## Table of mean nearest-neighbour distance, density and formation energy for crystals that contain germanium

We calculated the mean nearest-neighbour distance, density and formation energy of 13 crystals that contain germanium. The method was rev-vdW-DF2, and the program was Quantum ESPRESSO 7.5. The results are in the table. The mean atomic mass came from the formula alone, not from the calculations.

```
crystal             mean atomic mass (u)  mean nearest-neighbour distance (Å)  density (g/cm³)  formation energy (eV/atom)
BaGeH4 (P4/nmm)                     35.7                               2.1262             4.45                       -0.15
Zr2Si4Ge3C3 (P3m1)                  45.7                               2.1159             4.62                        0.10
Ge8Se7S (Cm)                        72.9                               2.5563             5.23                       -0.25
Ge2Sn2TeSeS2 (Pm)                   81.7                               2.5934             5.23                       -0.33
GeBi2Sb2S7 (P-3m1)                  79.9                               2.7365             5.46                       -0.39
Ge2TeSe (Pmn2_1)                    88.0                               2.6739             5.58                       -0.14
GaInGe2Se5 (P3m1)                   80.5                               2.6898             5.76                       -0.36
YGaGe2Te5 (R3m)                    104.7                               2.8874             5.93                       -0.46
GeBi2Sb2Se7 (P3m1)                 107.2                               2.8495             6.56                       -0.31
GaGe2BiTe5 (P3m1)                  118.0                               2.9422             6.79                       -0.14
GeBi2Te4 (R3m)                     143.0                               3.0394             7.31                       -0.18
Nb4Ge3Pb4C5 (P3m1)                  92.4                               2.3289             7.75                        0.76
GePb4C3 (R3m)                      117.2                               2.3663             8.85                        1.25
```

Mean atomic mass and density tended to rise together. A higher mean atomic mass usually came with a higher density. An exception appeared with GeBi2Sb2Se7. Its mean atomic mass of 107.2 u exceeded the 92.4 u of Nb4Ge3Pb4C5. Its density of 6.56 g/cm³ was nonetheless lower than that of Nb4Ge3Pb4C5, which was 7.75 g/cm³. GeBi2Sb2Se7 was less dense than Nb4Ge3Pb4C5. This held even though its atoms were heavier. They occupied more space: 27.141 Å³ per atom compared with 19.789 Å³. With density equal to mean atomic mass over volume per atom, that was enough. GePb4C3 had the highest density in the table, 8.85 g/cm³. BaGeH4 had the lowest, 4.45 g/cm³.